Change in volume per atom, maximum gap near the Fermi level and distance to the site's neighbours, calculated with PBEsol in VASP, for 9 point defects in crystals that contain aluminium. Values are below.

| crystal | crystal structure | defect | change in volume (%) | max. gap near the Fermi level (eV) | mean distance to neighbours (Å) |
|---|---|---|---|---|---|
| AlH3 | Pnnm | 8.33% Ge | 2.00 | 1.78 | 1.7601 |
| Al2GaIn5N8 | Cm | 20% Ge | -2.33 | 0.45 | 1.9655 |
| Al2Ga3N5 | Cm | 10% O | 1.40 | 2.10 | 2.0017 |
| Al5InP6 | P3m1 | 16.7% C | -7.74 | 0.69 | 2.1523 |
| ScAl5N6 | Cm | Si-doped, cell of 36 atoms | 4.63 | 1.80 | 2.3286 |
| Al5GaAs2P4 | Cm | Ge-doped, cell of 36 atoms | 0.81 | 1.17 | 2.4278 |
| Al3Ga2P4N | Cm | Sn-doped, cell of 30 atoms | 1.47 | 1.02 | 2.4768 |
| AlIn3P4 | P-42m | Cd-doped, −2.4% biaxial strain in the (001) plane, cell of 32 atoms | 0.89 | 1.05 | 2.5152 |
| Al3Sb2P | I-4m2 | Se-doped, cell of 30 atoms | 1.11 | 0.70 | 2.6124 |

The distance to the site's neighbours of Se-doped Al3Sb2P is the largest here, 2.6124 Å. That of AlH3 with 8.33% Ge is the smallest, 1.7601 Å. Sorting by maximum gap near the Fermi level says little about distance to the site's neighbours here. AlH3 with 8.33% Ge and Si-doped ScAl5N6 have nearly the same maximum gap near the Fermi level (1.78 eV and 1.80 eV). Their distances to the site's neighbours differ clearly: 1.7601 Å and 2.3286 Å.